For 13 crystals that contain scandium, r2SCAN calculations in VASP 6.6.1 yield the band gap, effective hole mass and mean nearest-neighbour distance shown in the table.

| crystal | structure | band gap (eV) | hole mass (mₑ) | mean nearest-neighbour distance (Å) |
|---|---|---|---|---|
| Sc2GeTe2Se2 | Imm2 | 0.64 | 0.5 | 2.702 |
| YScN2 | C2 | 0.48 | 0.4 | 2.294 |
| YScGaN3 | P3m1 | 1.20 | 0.7 | 2.251 |
| YSc2AlN4 | Pmm2 | 0.75 | 0.4 | 2.207 |
| YSc2AlN4 | Cmme | 0.78 | 0.4 | 2.201 |
| YSc4BN6 | P2/m | 0.64 | 0.4 | 2.118 |
| Sc5GaN6 | Amm2 | 1.14 | 0.4 | 2.093 |
| Sc2TaNbO8 | Immm | 2.68 | 2.1 | 1.996 |
| YScGa4N6 | Cm | 3.09 | 1.4 | 1.987 |
| Sc2AlGaN4 | P3m1 | 3.14 | 3.6 | 1.979 |
| YScTaNbO8 | P2 | 4.15 | 2.0 | 1.960 |
| ScAl2InO6 | P-3m1 | 3.62 | 1.6 | 1.923 |
| Sc5BN6 | R32 | 2.04 | 0.7 | 1.867 |

At 4.15 eV, the band gap of YScTaNbO8 is the largest in the set. YScN2 has the smallest, 0.48 eV. Crystals with a larger effective hole mass mostly have a larger band gap as well. One exception is Sc2GeTe2Se2 compared with Sc5GaN6. Its effective hole mass is larger (0.5 mₑ against 0.4 mₑ), while its band gap is smaller (0.64 eV against 1.14 eV). Crystals that contain oxygen, 3 in all, average 3.48 eV in band gap, against 1.39 eV for the remainder.